Density of states near the Fermi level and Fermi velocity for a set of elemental crystals

The table below lists the density of states near the Fermi level and Fermi velocity of 11 elemental crystals, all calculated with PBEsol+SOC in FLEUR MaX-R8.1. Structural relaxation was carried out earlier with PBEsol and not repeated for these calculations.

```
crystal  structure  DOS within 0.2 eV of the Fermi level (states/eV per atom)  mean Fermi velocity (×10⁵ m/s)
Au        P6_3/mmc                                                        0.3                           12.36
Al             fcc                                                        0.4                           15.02
Li             fcc                                                        0.5                            7.93
Pb             fcc                                                        0.5                           13.47
Sn             fcc                                                        0.5                           14.88
Sn          I4/mmm                                                        0.5                           14.94
Ru             hcp                                                        0.8                            6.98
Rh             fcc                                                        1.3                            6.13
Ta             bcc                                                        1.4                            5.95
Pt             fcc                                                        1.6                            4.06
Zr             bcc                                                        1.7                            4.26
```

The highest Fermi velocity in the table belongs to Al, at 15.02 ×10⁵ m/s, and the lowest to Pt, at 4.06 ×10⁵ m/s. As a general trend, a crystal with a higher density of states near the Fermi level tends to have a lower Fermi velocity. Compare Sn (I4/mmm) with Au. The density of states near the Fermi level is 0.5 states/eV per atom for Sn (I4/mmm) and 0.3 states/eV per atom for Au, so Sn (I4/mmm) has the higher density of states near the Fermi level, but its Fermi velocity is higher: 14.94 ×10⁵ m/s against 12.36 ×10⁵ m/s.